Calculated values of maximum shift of a host atom, defect formation energy and outward shift of the neighbours across point defects in crystals that contain tin

The table that follows reports the maximum shift of a host atom, defect formation energy and outward shift of the neighbours of 17 point defects in crystals that contain tin, each calculated with PBEsol in VASP.

| crystal | crystal structure | defect | max. shift of a host atom (Å) | defect formation energy (eV) | mean outward shift of neighbours (Å) |
|---|---|---|---|---|---|
| SiGe7Sn4 | P3m1 | Si-on-Ge antisite (site 7 of 7), cell of 36 atoms | 0.040 | 0.21 | -0.04 |
| Zn2Sn3O8 | P6_3mc | Zn vacancy (4-fold site), cell of 25 atoms | 0.138 | 5.64 | 0.10 |
| Si3Ge2SnC2 | P3m1 | Ge-on-Sn antisite, cell of 32 atoms | 0.143 | -0.14 | -0.14 |
| TiGe2SnO8 | Cmmm | O vacancy (next to 2 Ge and 1 Ti), cell of 23 atoms | 0.160 | 4.42 | 0.01 |
| GeSn3O8 | Immm | O vacancy (site 3 of 3), cell of 23 atoms | 0.176 | 3.91 | -0.03 |
| Si3Sn | Cmcm | Si-on-Sn antisite, cell of 32 atoms | 0.177 | 0.25 | -0.16 |
| Ba3SnS5 | I4/mcm | Ba vacancy (8-fold site), cell of 35 atoms | 0.251 | 6.01 | 0.11 |
| Mg2SiSnN4 | I-4 | Si vacancy, cell of 39 atoms | 0.407 | 12.14 | 0.40 |
| SiGeSnN4 | Cc | N vacancy (site 1 of 4), cell of 27 atoms | 0.410 | 2.07 | -0.07 |
| Hf2Sn2TeS7 | Cm | S vacancy (site 3 of 5), cell of 23 atoms | 0.433 | 1.71 | 0.12 |
| ZrHf2SnO8 | Pmmm | Hf vacancy (site 2 of 2), cell of 23 atoms | 0.464 | 17.97 | 0.16 |
| CdAuSn2 | P-3m1 | Au-on-Sn antisite, cell of 36 atoms | 0.486 | 0.29 | -0.17 |
| Si4GeSn2C5 | Pm | C-on-Sn antisite (4-fold site), cell of 24 atoms | 0.515 | 1.99 | -0.08 |
| Si5Ge3Sn4 | Cm | Si vacancy (site 1 of 5), cell of 35 atoms | 0.577 | 1.25 | -0.42 |
| SnSiO4 | P-42_1m | O vacancy (3-fold site), cell of 23 atoms | 0.586 | 4.31 | -0.03 |
| MgSnS2 | Pmmm | S vacancy (next to 6 Mg), cell of 23 atoms | 1.046 | 4.18 | 0.22 |
| Si3GeSn2 | P3m1 | Si vacancy (next to 3 Ge and 1 Si), cell of 23 atoms | 1.916 | 1.63 | -0.55 |

Crystals with a higher defect formation energy tend to have a larger outward shift of the neighbours as well. Compare the O vacancy in SnSiO4 with the S vacancy in Hf2Sn2TeS7. The defect formation energy is higher for the O vacancy in SnSiO4 (4.31 eV against 1.71 eV), but the outward shift of the neighbours of the O vacancy in SnSiO4 is smaller (-0.03 Å against 0.12 Å).

The highest defect formation energy in the table belongs to the Hf vacancy in ZrHf2SnO8 (17.97 eV), and the lowest belongs to the Ge-on-Sn antisite in Si3Ge2SnC2 (-0.14 eV). The 5 crystals that contain oxygen have a mean defect formation energy of 7.25 eV, while the others average 2.63 eV. Each defect is taken as neutral, and its energy refers to exchange of atoms with the pure elements.